Below are 17 crystals of space group P-6m2 that contain oxygen. For each, the volume per atom and band gap were calculated with PBE, using Quantum ESPRESSO. It is usual for PBE to give band gaps smaller than the measured ones. Volumes from PBE tend to be slightly too large compared with measurement. As a consequence, densities come out slightly too low.

```
crystal    volume per atom (Å³)  band gap (eV)
LiScO2                     11.5          3.054
AlGaIn2O4                  12.6          0.000
ScAlAg2O4                  12.8          1.547
Co2SO                      10.5          0.000
In2CO                      15.8          0.000
KCdCO3F                    14.6          1.806
CaZnO2                     14.3          0.787
NbAg2AuO4                  15.1          0.000
LaAuO2                     18.8          0.000
KCaCO3F                    14.8          4.397
Sc2CO                      14.1          0.000
CuScO2                     12.5          0.000
BaCaV2O6                   13.1          0.000
LaYSc2O6                   14.5          3.193
LaAgO2                     18.4          0.000
TaInO2                     14.3          0.000
AlGaCu2O4                  10.8          1.104
```

The table gives no sign of a clear link between the band gap and the volume per atom. Of the crystals listed, 3 contain lanthanum. Their mean volume per atom is 17.2 Å³. The mean for the remainder is 13.3 Å³.